Calculations with the unnamed plane-wave code at the r2SCAN level furnish the density of states near the Fermi level, defect formation energy and maximum shift of a host atom of the 10 point defects in crystals that contain carbon collected in the following table.

```
crystal,crystal structure,defect,DOS within 0.4 eV of the Fermi level (states/eV per atom),defect formation energy (eV),max. shift of a host atom (Å)
Si3GeSn2C4,P3m1,"Ge-on-C antisite (next to 1 Si), cell of 40 atoms",0.074,3.20,0.43
Si5GeSnC,Cm,"Ge-on-C antisite, cell of 32 atoms",0.096,-1.46,0.37
LuYB4C4,P4/m,"C interstitial, cell of 41 atoms",0.147,3.15,0.76
Si4GeC2,R3m,"Si vacancy (site 4 of 8), cell of 41 atoms",0.154,-0.14,0.49
Zr2Ta5C7,C2/m,"C vacancy (site 3 of 4), cell of 27 atoms",0.278,0.78,0.13
Ti2HgC2,P4mm,"C interstitial, cell of 41 atoms",0.307,1.95,0.47
Nb2AlC,P6_3/mmc,"Nb vacancy, cell of 31 atoms",0.367,4.10,0.08
Zr3CN,R3c,"N interstitial, cell of 31 atoms",0.480,-3.81,0.14
Nb2CN,P3m1,"H interstitial, cell of 37 atoms",0.526,-0.63,0.12
V5Ga2C3,R-3m,"V-on-Ga antisite, cell of 40 atoms",0.547,1.04,0.03
```

No crystal in the table exceeds the C interstitial in LuYB4C4 in maximum shift of a host atom (0.76 Å), and none falls below the V-on-Ga antisite in V5Ga2C3 (0.03 Å). A larger maximum shift of a host atom tends to go with a lower density of states near the Fermi level in this table. Compare the C interstitial in LuYB4C4 with the Ge-on-C antisite in Si3GeSn2C4. With 0.76 Å against 0.43 Å, the C interstitial in LuYB4C4 has a larger maximum shift of a host atom, yet its density of states near the Fermi level of 0.147 states/eV per atom is higher than the 0.074 states/eV per atom of the Ge-on-C antisite in Si3GeSn2C4. Only neutral defects are considered here, and their energies assume that atoms are exchanged with the pure elements.